Using the unnamed code, PBE calculations were carried out for 13 crystals of four elements. The table holds their calculated density of states near the Fermi level, density and volume per atom. Not all of these crystals are necessarily obtainable in practice, and some are purely hypothetical. Calculations of this kind did not settle that question.

\begin{tabular}{lrrrr}
\hline
crystal & structure & DOS within 0.2 eV of the Fermi level (states/eV per atom) & density (g/cm³) & volume per atom (Å³) \\
\hline
V3Zn3Ga2N2 & P-4m2 & 0.712 & 6.04 & 14.188 \\
TiCo3Ir3Mo & Pm & 0.712 & 14.14 & 13.167 \\
Y3Ti3Al2C2 & P4mm & 0.709 & 4.32 & 18.772 \\
AlCoAgSb & Pmn2\_1 & 0.556 & 7.61 & 17.213 \\
NbVRu2N4 & Cm & 0.524 & 8.32 & 10.024 \\
K2SiPbTe4 & C2/m & 0.518 & 4.99 & 34.293 \\
YGaIn2P4 & Pmm2 & 0.460 & 5.07 & 20.981 \\
ScGaInAs3 & I4mm & 0.403 & 5.59 & 22.476 \\
Hf2Pt3Rh3B2 & P4mm & 0.338 & 14.25 & 14.827 \\
AlIn2SbP2 & I4mm & 0.337 & 5.14 & 23.695 \\
Nb3SiC2N2 & P-6m2 & 0.336 & 7.02 & 10.608 \\
Sr2NbPbO6 & I4/m & 0.217 & 6.35 & 14.941 \\
TaSi3Ge2C2 & Pm & 0.176 & 6.16 & 14.633 \\
\hline
\end{tabular}

Where the density was higher, the volume per atom was usually smaller. AlCoAgSb and V3Zn3Ga2N2 went against this tendency. AlCoAgSb had the higher density (7.61 g/cm³ against 6.04 g/cm³), yet its volume per atom (17.213 Å³) was larger than that of V3Zn3Ga2N2 (14.188 Å³). Although its volume per atom was larger, AlCoAgSb had the higher density of the two. This followed from its higher mean atomic mass (78.9 u for AlCoAgSb, 51.6 u for V3Zn3Ga2N2), since density is mean atomic mass over volume per atom. Hf2Pt3Rh3B2 and Nb3SiC2N2 formed a further exception. Hf2Pt3Rh3B2 had the higher density (14.25 g/cm³ against 7.02 g/cm³), yet its volume per atom was larger (14.827 Å³ against 10.608 Å³). Hf2Pt3Rh3B2 was denser than Nb3SiC2N2 even though it had the larger volume per atom. The reason was that its atoms were heavier on average, at 127.3 u against 44.9 u. Density is the mean atomic mass divided by the volume per atom, so the heavier atoms more than offset the extra room. The density hardly differed between K2SiPbTe4 (4.99 g/cm³) and YGaIn2P4 (5.07 g/cm³), while the volume per atom did: 34.293 Å³ against 20.981 Å³. Across the table, the density ranged from 4.32 g/cm³ for Y3Ti3Al2C2 to 14.25 g/cm³ for Hf2Pt3Rh3B2.